Calculated formation energy, mean nearest-neighbour distance and density for crystals of space group Cm

We ran PBEsol calculations in VASP on 18 crystals of space group Cm, and the table shows the resulting formation energy, mean nearest-neighbour distance and density. While the other values are calculated, the mean atomic mass is read off from the composition given by the formula.

```json
[
  {"crystal": "Al3Ga2Sb4As", "mean atomic mass (u)": 78.24, "formation energy (eV/atom)": -0.15, "mean nearest-neighbour distance (Å)": 2.5803, "density (g/cm³)": 4.7},
  {"crystal": "TaW2MoP4", "mean atomic mass (u)": 96.06, "formation energy (eV/atom)": -0.68, "mean nearest-neighbour distance (Å)": 2.4475, "density (g/cm³)": 11.0},
  {"crystal": "Ta2Nb2Sb3As4P", "mean atomic mass (u)": 103.64, "formation energy (eV/atom)": -0.42, "mean nearest-neighbour distance (Å)": 2.6366, "density (g/cm³)": 9.0},
  {"crystal": "Ca2AsP5", "mean atomic mass (u)": 38.74, "formation energy (eV/atom)": -0.64, "mean nearest-neighbour distance (Å)": 2.3936, "density (g/cm³)": 3.3},
  {"crystal": "Ga5As2P3", "mean atomic mass (u)": 59.14, "formation energy (eV/atom)": -0.36, "mean nearest-neighbour distance (Å)": 2.3707, "density (g/cm³)": 4.7},
  {"crystal": "Ga5In2Sb5As2", "mean atomic mass (u)": 95.49, "formation energy (eV/atom)": -0.12, "mean nearest-neighbour distance (Å)": 2.5835, "density (g/cm³)": 5.6},
  {"crystal": "AlGaIn3As5", "mean atomic mass (u)": 81.58, "formation energy (eV/atom)": -0.26, "mean nearest-neighbour distance (Å)": 2.5110, "density (g/cm³)": 5.2},
  {"crystal": "Mg3Zn4O7", "mean atomic mass (u)": 31.89, "formation energy (eV/atom)": -2.00, "mean nearest-neighbour distance (Å)": 1.9699, "density (g/cm³)": 4.5},
  {"crystal": "Ti3Mo3Si5", "mean atomic mass (u)": 51.99, "formation energy (eV/atom)": -0.13, "mean nearest-neighbour distance (Å)": 2.3900, "density (g/cm³)": 5.1},
  {"crystal": "Mg2SeS", "mean atomic mass (u)": 39.91, "formation energy (eV/atom)": -1.31, "mean nearest-neighbour distance (Å)": 2.4799, "density (g/cm³)": 2.7},
  {"crystal": "GaB2SbN2", "mean atomic mass (u)": 40.19, "formation energy (eV/atom)": -0.43, "mean nearest-neighbour distance (Å)": 1.6809, "density (g/cm³)": 4.5},
  {"crystal": "Sc2AlGaS6", "mean atomic mass (u)": 37.90, "formation energy (eV/atom)": -1.35, "mean nearest-neighbour distance (Å)": 2.3902, "density (g/cm³)": 3.3},
  {"crystal": "Hf2TaNbWC5", "mean atomic mass (u)": 87.47, "formation energy (eV/atom)": -0.68, "mean nearest-neighbour distance (Å)": 2.2138, "density (g/cm³)": 12.9},
  {"crystal": "Al2GaInSb2P2", "mean atomic mass (u)": 68.00, "formation energy (eV/atom)": -0.17, "mean nearest-neighbour distance (Å)": 2.4975, "density (g/cm³)": 4.4},
  {"crystal": "ZnCd5Te3Se3", "mean atomic mass (u)": 103.93, "formation energy (eV/atom)": -0.46, "mean nearest-neighbour distance (Å)": 2.6414, "density (g/cm³)": 5.7},
  {"crystal": "In6SbAsP4", "mean atomic mass (u)": 84.12, "formation energy (eV/atom)": -0.16, "mean nearest-neighbour distance (Å)": 2.5730, "density (g/cm³)": 5.1},
  {"crystal": "Hf2CoNi3Si4", "mean atomic mass (u)": 70.43, "formation energy (eV/atom)": -0.82, "mean nearest-neighbour distance (Å)": 2.3535, "density (g/cm³)": 8.9},
  {"crystal": "Cd5HgTe3Se3", "mean atomic mass (u)": 115.20, "formation energy (eV/atom)": -0.40, "mean nearest-neighbour distance (Å)": 2.6818, "density (g/cm³)": 6.1}
]
```

As a rule of thumb for this table, a larger mean nearest-neighbour distance goes along with a higher mean atomic mass, though not in every case. One exception to this is Mg2SeS, which has a larger mean nearest-neighbour distance than Hf2TaNbWC5 (2.4799 Å against 2.2138 Å), yet its mean atomic mass of 39.91 u is lower than the 87.47 u of Hf2TaNbWC5.